## Computed minimum direct gaps across crystals with the rutile structure

This section collects minimum direct gaps for 10 crystals with the rutile structure. The values are results of HSE06 calculations carried out with VASP. Before these calculations, all structures were relaxed with PBE. The mean atomic mass listed in the table is not a calculated result. It follows directly from the chemical formula.

| crystal | minimum direct gap (eV) | mean atomic mass (u) |
|---|---|---|
| HfO2 | 5.52 | 70.16 |
| CdF2 | 4.94 | 50.14 |
| PbBr2 | 3.55 | 122.34 |
| PbI2 | 2.90 | 153.67 |
| NiF2 | 5.95 | 32.23 |
| CaF2 | 8.84 | 26.02 |
| CoF2 | 5.12 | 32.31 |
| ZnF2 | 5.96 | 34.46 |
| MnF2 | 4.90 | 30.98 |
| MgF2 | 9.15 | 20.77 |

The minimum direct gap ranges from 2.90 eV for PbI2 to 9.15 eV for MgF2. When the crystals are compared pairwise, the one with the larger minimum direct gap mostly has the lower mean atomic mass. Not every pair follows the rule. For HfO2 the minimum direct gap is 5.52 eV and for MnF2 it is 4.90 eV, yet the mean atomic mass of HfO2 (70.16 u) is higher than that of MnF2 (30.98 u). If the table is split into the 7 crystals that contain fluorine and the remainder, the mean minimum direct gap is 6.41 eV in the first group and 3.99 eV in the second.